**Computed density of states near the Fermi level and mean nearest-neighbour distance for a set of crystals of space group P3m1**

The table below lists the density of states near the Fermi level and mean nearest-neighbour distance of 7 crystals of space group P3m1, as calculated with PBEsol in GPAW 26.7.0.

| crystal | DOS within 0.2 eV of the Fermi level (states/eV per atom) | mean nearest-neighbour distance (Å) |
|---|---|---|
| Cd4As2S | 0.09 | 2.5119 |
| HfSi3Ge2C2 | 0.29 | 2.1314 |
| In4Ag3Au | 0.32 | 2.8741 |
| VMo2SiC4 | 0.41 | 1.9567 |
| TiAl2W3C2 | 0.42 | 2.2677 |
| In2Co2NiAu | 0.86 | 2.6152 |
| TiAlCo | 1.09 | 2.4574 |

Among all entries, TiAlCo shows the highest density of states near the Fermi level and Cd4As2S the lowest density of states near the Fermi level, with values of 1.09 states/eV per atom and 0.09 states/eV per atom respectively. Within this set of crystals, the density of states near the Fermi level does not depend on the mean nearest-neighbour distance in any evident manner.